### Densities of states near the Fermi level for a set of crystals that contain hafnium

Table entries give the densities of states near the Fermi level for 8 crystals that contain hafnium. These values come from LDA calculations carried out in Elk 10.4.9. The crystal structures had been relaxed with PBEsol before these calculations. The mean atomic mass is determined by the formula and does not depend on the calculations.

| crystal | structure | DOS within 0.2 eV of the Fermi level (states/eV per atom) | mean atomic mass (u) |
|---|---|---|---|
| HfTa2C3 | P-3m1 | 0.271 | 96 |
| HfN | rock salt | 0.303 | 96 |
| HfWCN | P3m1 | 0.358 | 97 |
| HfCrCN | P3m1 | 0.409 | 64 |
| HfTiVN3 | P3m1 | 0.491 | 53 |
| HfPtSi2 | Pmmm | 0.506 | 107 |
| Li2HfTa | Pmm2 | 0.618 | 93 |
| HfSn | P2_13 | 0.846 | 149 |

The density of states near the Fermi level ranges from 0.271 states/eV per atom for HfTa2C3 to 0.846 states/eV per atom for HfSn. In this table, the density of states near the Fermi level and the mean atomic mass show no clear relation. The mean density of states near the Fermi level is 0.346 states/eV per atom for the 3 crystals that contain carbon. It is 0.553 states/eV per atom for all other crystals in the table.